Below are AM05 values of mean nearest-neighbour distance and density for 8 crystals of space group R-3m, obtained with SIESTA 5.4.2. Mean atomic masses derive from the chemical formulas, not from the calculations.

| crystal | mean nearest-neighbour distance (Å) | mean atomic mass (u) | density (g/cm³) |
|---|---|---|---|
| SiC | 1.759 | 20 | 3.0 |
| CaGe2 | 2.727 | 62 | 4.3 |
| CuScO2 | 1.900 | 35 | 4.6 |
| Al3Ni2 | 2.469 | 40 | 5.1 |
| CoPdSi4 | 2.325 | 46 | 5.5 |
| Cd2SbCl | 2.938 | 96 | 6.0 |
| Sb | 2.939 | 122 | 6.6 |
| SrHfN2 | 2.338 | 74 | 8.7 |

Extremes of mean nearest-neighbour distance: Sb at 2.939 Å and SiC at 1.759 Å. Mean atomic mass and mean nearest-neighbour distance tend to increase together across the table. CoPdSi4 and Al3Ni2 run against this trend. The mean atomic mass of CoPdSi4 is higher (46 u against 40 u), but its mean nearest-neighbour distance is smaller (2.325 Å against 2.469 Å).